# Calculated substitution energy, distance to the site's neighbours, change in volume per atom and maximum gap near the Fermi level of boron-doped crystals

We ran PBE calculations in VASP 6.6.1 for 7 boron-doped crystals and report their substitution energy, distance to the site's neighbours, change in volume per atom and maximum gap near the Fermi level in the following table.

```
crystal   crystal structure                                                             defect  substitution energy (eV)  mean distance to neighbours (Å)  change in volume (%)  max. gap near the Fermi level (eV)
BeBr2                P3_121                                          B-doped, cell of 27 atoms                       4.3                             2.31                   1.5                               1.839
Si5SnC6                  Cm                                          B-doped, cell of 24 atoms                       1.7                             2.00                   1.6                               1.804
SiC                  P6_3mc  B-doped, −1% biaxial strain in the (0001) plane, cell of 32 atoms                       2.1                             1.94                   0.9                               1.428
Si3Ge3N8                 R3                                          B-doped, cell of 28 atoms                       2.7                             1.63                  −2.4                               2.782
GeC7                  P-43m                                          B-doped, cell of 64 atoms                      −4.4                             1.61                  −2.4                               2.506
Li2Si2O5               Ccc2                                          B-doped, cell of 36 atoms                       3.6                             1.48                  −2.5                               4.896
SiC2N4                Pn-3m                                          B-doped, cell of 28 atoms                       0.4                             1.31                  −0.7                               3.879
```

- In most cases, the crystal with the larger distance to the site's neighbours has the smaller maximum gap near the Fermi level.
- An example that does not fit is B-doped BeBr2, whose distance to the site's neighbours (2.31 Å) is larger than that of B-doped SiC (1.94 Å), although its maximum gap near the Fermi level (1.839 eV) is larger than that of B-doped SiC (1.428 eV).
- At the top of the range in distance to the site's neighbours sits B-doped BeBr2 with 2.31 Å, and at the bottom B-doped SiC2N4 with 1.31 Å.

The defect energies are given for neutral defects, with atoms exchanged with the pure elements.